Minimum optical phonon frequency and volume per atom of crystals that contain oxygen

The rows hold 8 crystals that contain oxygen. Their minimum optical phonon frequency and volume per atom are calculated values, obtained with MACE-MPA-0 in MACE.

```
crystal                   min. optical phonon at Γ (cm⁻¹)  volume per atom (Å³)
SiGe2SnO8 (Pmmm)                                    111.6                 10.04
Y2SiGeO7 (Cm)                                        98.3                 13.98
CuO (wurtzite)                                       58.0                 11.54
K3LiCr2O8 (P-3m1)                                   −43.3                 15.76
YAlO3 (cubic perovskite)                            −47.1                 10.22
TiTaO4 (P-4m2)                                     −136.4                 10.54
ZrTiGe2O6 (P4mm)                                   −173.5                 13.58
NaCa2OsO6 (Fm-3m)                                  −229.6                 13.04
```

K3LiCr2O8 has the largest volume per atom in the table, 15.76 Å³. SiGe2SnO8 has the smallest volume per atom, 10.04 Å³. Across these rows, minimum optical phonon frequency and volume per atom vary without a clear pattern. Negative values in the table mark imaginary frequencies. An imaginary mode means the structure is not stable in this form.